This table covers 13 crystals that contain molybdenum. Its columns hold the formation energy and volume per atom, which we obtain from PBE+D3(BJ) calculations in VASP.

| crystal | structure | formation energy (eV/atom) | volume per atom (Å³) |
|---|---|---|---|
| TiWMo2Te8 | Pm | -0.285 | 24.20 |
| NbMoTe2Se2 | Pm | -0.510 | 22.86 |
| Mo4Te3Se5 | P3m1 | -0.504 | 21.32 |
| WMo3TeSe7 | P3m1 | -0.585 | 20.31 |
| NbWMo2Se8 | Pmm2 | -0.686 | 20.04 |
| VW2MoSe8 | P3m1 | -0.620 | 19.68 |
| TiMoTeS3 | P3m1 | -0.925 | 19.20 |
| NbMo3Se4S4 | Pm | -0.883 | 18.81 |
| HfMoS4 | C2/m | -1.124 | 18.81 |
| Mo3SnS8 | Imm2 | -0.664 | 18.53 |
| Mo4TeSeS6 | Pm | -0.850 | 18.35 |
| WMo3Se3S5 | Pm | -0.862 | 18.25 |
| TaWMo2S8 | Pmm2 | -1.024 | 17.62 |

Crystals with a higher formation energy mostly have a larger volume per atom as well. The tendency fails for WMo3Se3S5 against HfMoS4: the formation energy of WMo3Se3S5 is higher (-0.862 eV/atom versus -1.124 eV/atom), and still its volume per atom is smaller (18.25 Å³ versus 18.81 Å³). Whether all of these crystals can be made remains open, since calculations of this kind do not settle it. Some exist only on paper.